Computed band gap and electron affinity: films with (010) faces

For 14 films with (010) faces, the band gap and electron affinity were calculated with PBE. The calculations were run in CP2K, and the results are collected in the table. The calculations were done on structures that had previously been relaxed with PBEsol.

| crystal | crystal structure | film | band gap (eV) | electron affinity (eV) |
|---|---|---|---|---|
| Si2Ge3Sn(010) | Cm | 8.1 Å, H-capped | 1.166 | 3.11 |
| RbK5Cl6(010) | C2/m | 13.4 Å | 4.373 | 1.46 |
| SiGe5(010) | Imm2 | 18.0 Å, H-capped | 0.590 | 3.79 |
| Al2In3SbP4(010) | Cm | 4.1 Å | 1.738 | 3.92 |
| Si3GeH(010) | – | 13 Å, H-capped, H at the surface | 0.766 | 3.71 |
| Li2HfO3(010) | C2/c | 4.5 Å | 2.192 | 2.63 |
| Mg2CdO3(010) | Immm | 4.4 Å | 1.801 | 3.20 |
| Si5Ge(010) | Imm2 | 5.8 Å, H-capped | 1.627 | 3.13 |
| Al3As2P(010) | Cc | 11.9 Å | 1.025 | 4.52 |
| SiGe(010) | Imm2 | 3.9 Å, H-capped | 2.071 | 2.93 |
| ZrGeO4(010) | Cmmm | 10.0 Å | 0.551 | 6.44 |
| TaAlO4(010) | Pbcn | 5.6 Å | 4.499 | 2.99 |
| Mg2SnO4(010) | Pbam | 4.9 Å | 2.799 | 3.40 |
| CaSc2ZrO6(010) | P2_1/c | 7.7 Å | 3.693 | 2.54 |

For ZrGeO4(010), an electron affinity of 6.44 eV is calculated, which is the largest in the table. The smallest electron affinity is that of RbK5Cl6(010), 1.46 eV. A tendency can be seen for the electron affinity to be smaller in crystals whose band gap is larger. This does not hold for every pair. Mg2SnO4(010) has a larger band gap than Si2Ge3Sn(010) (2.799 eV against 1.166 eV), but a larger electron affinity (3.40 eV against 3.11 eV). The tendency is also broken by Al2In3SbP4(010) and Si3GeH(010). With 1.738 eV, the band gap of Al2In3SbP4(010) is larger than the 0.766 eV of Si3GeH(010), whereas its electron affinity of 3.92 eV is larger than the 3.71 eV of Si3GeH(010).